### Crystals of three elements: minimum direct gap and formation energy

This page collects 9 crystals of three elements together with their minimum direct gap and formation energy, which we calculated with PBEsol using VASP. The mean atomic mass in the table was not calculated but simply worked out from each formula.

```json
[
  {"crystal": "ZrHfO4 (Pmn2_1)", "minimum direct gap (eV)": 3.74, "mean atomic mass (u)": 55.62, "formation energy (eV/atom)": -3.562},
  {"crystal": "ScAlO3 (R3)", "minimum direct gap (eV)": 4.51, "mean atomic mass (u)": 23.99, "formation energy (eV/atom)": -3.324},
  {"crystal": "KBiF4 (R-3m)", "minimum direct gap (eV)": 4.67, "mean atomic mass (u)": 54.01, "formation energy (eV/atom)": -2.600},
  {"crystal": "CsHF2 (I4/mcm)", "minimum direct gap (eV)": 6.57, "mean atomic mass (u)": 42.98, "formation energy (eV/atom)": -2.330},
  {"crystal": "VPO5 (P4/nmm)", "minimum direct gap (eV)": 1.74, "mean atomic mass (u)": 23.13, "formation energy (eV/atom)": -2.317},
  {"crystal": "Y2Al3N5 (I4/mmm)", "minimum direct gap (eV)": 0.22, "mean atomic mass (u)": 32.88, "formation energy (eV/atom)": -1.327},
  {"crystal": "Al4BiSb3 (Pmm2)", "minimum direct gap (eV)": 0.92, "mean atomic mass (u)": 85.27, "formation energy (eV/atom)": -0.056},
  {"crystal": "SiGe5P8 (Cc)", "minimum direct gap (eV)": 0.22, "mean atomic mass (u)": 45.64, "formation energy (eV/atom)": 0.119},
  {"crystal": "TiGeC2 (P6_3mc)", "minimum direct gap (eV)": 1.33, "mean atomic mass (u)": 36.13, "formation energy (eV/atom)": 0.195}
]
```

The minimum direct gap and the formation energy broadly move in opposite directions here, with a larger minimum direct gap typically paired with a lower formation energy. One exception to this is CsHF2, which has a larger minimum direct gap than ZrHfO4 (6.57 eV against 3.74 eV), yet its formation energy of -2.330 eV/atom is higher than the -3.562 eV/atom of ZrHfO4.